We ran PET-OMat-S calculations in UPET on 11 crystals of space group P6_3mc, and what you see in the table are the resulting formation energy and volume per atom.

```
crystal,formation energy (eV/atom),volume per atom (Å³)
KZnSb,-0.31,36.326
Cd4Te3Se,-0.50,34.667
KHgAs,-0.29,34.624
PbS,-0.50,28.138
MgS,-1.42,23.099
NaGeN,-0.18,14.702
Ga2InN3,-0.27,13.170
Al3InN4,-1.05,11.814
SiC,-0.26,10.492
WN,-0.28,10.220
Al2BN3,-1.10,9.147
```

If you try to match volume per atom against formation energy, nothing systematic comes out here. Take the 5 crystals that contain nitrogen. Their mean volume per atom is 11.811 Å³. For the remaining crystals it's 27.891 Å³. Among these crystals, KZnSb has the largest volume per atom, 36.326 Å³, while Al2BN3 has the smallest, 9.147 Å³.